## Density and elastic constant C13 of crystals of space group P4_2/mnm

The table below lists the density and elastic constant C13 of 11 crystals of space group P4_2/mnm, all calculated with MACE-MPA-0 in MACE.

```
crystal	density (g/cm³)	C13 (GPa)
AlW2	14.3	150.00
CdBi2O6	7.9	83.55
MgP2O6	4.1	164.72
SnO2	6.7	130.05
Ni2TeO6	5.8	95.35
ZrO2	5.1	144.70
TiO2	4.1	139.02
CaBi2O6	6.9	69.65
MgAs2O6	5.0	119.11
GeO2	6.0	146.45
K3PtO2	4.2	14.69
```

The density does not follow the elastic constant C13 in any obvious way in this set.